For 14 point defects in crystals that contain ruthenium, the change in volume per atom and distance to the site's neighbours were calculated with MACE-MPA-0 in MACE 0.3.16, and the results are collected below.

```
crystal    crystal structure                      defect  change in volume (%)  mean distance to neighbours (Å)
Ru6WMo                 P-6m2  Ni-doped, cell of 24 atoms                -1.016                             2.71
TiRu               CsCl type                    12.5% Mn                -0.835                             2.67
MnRu2Sb              Heusler  Co-doped, cell of 32 atoms                -0.576                             2.68
HfIrRu2O8               P2/m                     6.25% N                -0.139                             1.95
PtRu2                   Immm  Mn-doped, cell of 27 atoms                -0.061                             2.73
ScRuP                  P-62m                    11.1% Hf                -0.052                             2.80
Al4RuMo                 Cmmm  Ga-doped, cell of 36 atoms                 0.024                             2.85
TaAlRu2               P4/mmm  Nb-doped, cell of 32 atoms                 0.085                             2.71
RuAs2                   Pnnm  Ir-doped, cell of 24 atoms                 0.201                             2.50
IrRu                      Cm  Pt-doped, cell of 30 atoms                 0.316                             2.75
Ba2TiRuO6              Fm-3m  Ta-doped, cell of 40 atoms                 1.102                             2.01
TiAlRu2               P4/mmm                    12.5% Ag                 1.868                             2.73
AlRuO4                P2_1/c   S-doped, cell of 36 atoms                 2.262                             2.25
Ru4Si3Ge                  R3  Bi-doped, cell of 32 atoms                 3.312                             2.87
```

The largest change in volume per atom belongs to Bi-doped Ru4Si3Ge (3.312 %) and the smallest to Ni-doped Ru6WMo (-1.016 %). Knowing the change in volume per atom of one of these crystals tells us little about its distance to the site's neighbours.